The table lists formation energy, density of states near the Fermi level and maximum zone-centre phonon frequency without LO shift for 6 crystals that contain tungsten, calculated with PBEsol in GPAW 26.7.0. Mean atomic masses are taken from the formulas, not from the calculations.

```
crystal  structure  formation energy (eV/atom)  DOS within 0.2 eV of the Fermi level (states/eV per atom)  max. phonon at Γ, no LO shift (cm⁻¹)  mean atomic mass (u)
WMo3          Cmmm                        0.00                                                      0.602                                   263                 117.9
TiW           Cmmm                       -0.02                                                      1.347                                   242                 115.9
TaNbW2      P4/mmm                       -0.07                                                      0.651                                   242                 160.4
TaWSi4        Cmmm                       -0.47                                                      0.235                                   408                  79.5
VWSi4         Cmmm                       -0.49                                                      0.328                                   432                  57.9
NbWSi4        Cmmm                       -0.51                                                      0.257                                   401                  64.8
```

Crystals with a higher maximum zone-centre phonon frequency without LO shift mostly have a lower mean atomic mass. Against this tendency, WMo3 has a higher maximum zone-centre phonon frequency without LO shift than TiW (263 cm⁻¹ against 242 cm⁻¹) and still a higher mean atomic mass (117.9 u against 115.9 u). Down the group, the maximum zone-centre phonon frequency without LO shift does not change in one direction: VWSi4 432 cm⁻¹, NbWSi4 401 cm⁻¹, TaWSi4 408 cm⁻¹. The mean maximum zone-centre phonon frequency without LO shift is 414 cm⁻¹ for the 3 crystals that contain silicon and 249 cm⁻¹ for the remainder.